# Energy above the bulk and mean nearest-neighbour distance of single layers

Here are the calculated energy above the bulk and mean nearest-neighbour distance of 10 single layers. Method: PET-MAD-S 1.6+D3(BJ), run in UPET.

| crystal | energy above the bulk (J/m²) | mean nearest-neighbour distance (Å) |
|---|---|---|
| PbI2 | 0.178 | 3.24 |
| Zr3Se2S4 | 0.341 | 2.59 |
| Sn3SeS5 | 0.294 | 2.58 |
| GeSn2Se4S2 | 0.322 | 2.57 |
| WSe2 | 0.432 | 2.54 |
| InS | 0.301 | 2.52 |
| GaTlS2 | 0.346 | 2.47 |
| ZnIn2S4 | 0.567 | 2.40 |
| SiPbCS | 0.274 | 2.03 |
| B4PN3 | 0.265 | 1.51 |

PbI2 has the largest mean nearest-neighbour distance, at 3.24 Å. B4PN3 has the smallest mean nearest-neighbour distance, at 1.51 Å. There is no clear trend between mean nearest-neighbour distance and energy above the bulk among these crystals.